For 11 crystals that contain strontium, the minimum direct gaps were calculated with WC using PySCF 2.15.1, and the results are collected in the table below. Note on method: the structures were relaxed with PBEsol ahead of, and independently of, the calculations reported here. The mean atomic mass listed here requires no calculation beyond averaging the atomic masses in the formula.

| crystal | minimum direct gap (eV) | mean atomic mass (u) |
|---|---|---|
| KSrCO3F (P-6m2) | 4.419 | 29.4 |
| SrHfO3 (R3m) | 4.214 | 62.8 |
| SrHfO3 (P4mm) | 4.121 | 62.8 |
| SrHfO3 (cubic perovskite) | 4.115 | 62.8 |
| SrZrO3 (cubic perovskite) | 3.560 | 45.4 |
| SrTiO3 (Amm2) | 2.278 | 36.7 |
| BaSrTi2O6 (Amm2) | 2.273 | 41.7 |
| SrTiO3 (P4mm) | 2.247 | 36.7 |
| SrTiO3 (cubic perovskite) | 2.176 | 36.7 |
| CsSr2AsCl2 (P-6m2) | 0.486 | 75.7 |
| SrGaGeH (P3m1) | 0.400 | 57.7 |

At 4.419 eV, the minimum direct gap of KSrCO3F exceeds that of every other entry, and at 0.400 eV, the minimum direct gap of SrGaGeH is below all the rest. In this table the minimum direct gap and the mean atomic mass vary without any obvious connection to one another. Among the crystals that contain hafnium, 3 in all, the mean minimum direct gap comes to 4.150 eV, whereas the other entries give a mean of 2.230 eV. Along the series SrTiO3 (cubic perovskite) 2.176 eV, SrZrO3 3.560 eV, SrHfO3 (cubic perovskite) 4.115 eV, in which a single element is replaced by the one below it in the same group, the minimum direct gap rises at every step.